# Density of states near the Fermi level and Fermi velocity across a set of crystals that contain copper

For 8 crystals that contain copper, we collect here the density of states near the Fermi level and Fermi velocity as calculated with r2SCAN+rVV10 using VASP. We used crystal structures relaxed earlier with rev-vdW-DF2. The mean atomic mass in the table requires no calculation, since it follows from the formula.

| crystal | structure | DOS within 0.2 eV of the Fermi level (states/eV per atom) | mean Fermi velocity (×10⁵ m/s) | mean atomic mass (u) |
|---|---|---|---|---|
| CuBr2 | CdI2 type | 0.996 | 1.78 | 74.5 |
| CuBr2 | C2/m | 0.681 | 3.45 | 74.5 |
| CuPbTeS | R3m | 0.576 | 6.38 | 107.6 |
| FeCuTeSe | Pmm2 | 0.488 | 3.78 | 81.5 |
| CrCuIN | R3m | 0.457 | 2.86 | 64.1 |
| InCuSi | I4mm | 0.392 | 10.70 | 68.8 |
| CuSnO2 | P4mm | 0.272 | 4.62 | 53.6 |
| MgCuO2 | P4mm | 0.175 | 6.52 | 30.0 |

Looking down the table, the crystals with a higher density of states near the Fermi level mostly show a lower Fermi velocity. Still, there are departures from the trend, such as CuPbTeS and CrCuIN. Here CuPbTeS has the higher density of states near the Fermi level, at 0.576 states/eV per atom against 0.457 states/eV per atom, while its Fermi velocity is higher, at 6.38 ×10⁵ m/s against 2.86 ×10⁵ m/s. The Fermi velocity spans from 1.78 ×10⁵ m/s for CuBr2 (CdI2 type) up to 10.70 ×10⁵ m/s for InCuSi.